Mean nearest-neighbour distance and elastic constant C33 of crystals of four elements

The table lists the mean nearest-neighbour distance and elastic constant C33 of 9 crystals of four elements. All values were calculated with PET-OMat-S in UPET.

\begin{tabular}{lrrr}
\hline
crystal & structure & mean nearest-neighbour distance (Å) & C33 (GPa) \\
\hline
Mn3Ni3AsP2 & P-62m & 2.3062 & 157.88 \\
ZrNb4CrN6 & P3m1 & 2.1771 & 360.81 \\
MgZnPbSe3 & P3m1 & 2.6224 & 66.31 \\
Sr2HfPbO6 & P4/mmm & 2.2518 & 263.20 \\
TiTa2AlCo8 & P3m1 & 2.4578 & 324.75 \\
Cr2WMoN2 & P4mm & 2.0467 & 533.12 \\
Mg2Cd2HgS5 & P3m1 & 2.5190 & 82.77 \\
MgPb2Se2S & P-3m1 & 2.8960 & 83.39 \\
Cr2WMoN4 & P3m1 & 2.0844 & 699.86 \\
\hline
\end{tabular}

Of all entries, Cr2WMoN4 has the highest elastic constant C33: 699.86 GPa. At the other end is MgZnPbSe3, with 66.31 GPa. There is a negative tendency. Where the mean nearest-neighbour distance is larger, the elastic constant C33 is mostly lower.

An exception: TiTa2AlCo8 has a larger mean nearest-neighbour distance than Mn3Ni3AsP2 (2.4578 Å against 2.3062 Å). Its elastic constant C33 is higher all the same (324.75 GPa against 157.88 GPa). Of the crystals listed, 3 contain chromium. Mean elastic constant C33: 531.26 GPa. Mean for the remainder: 163.05 GPa.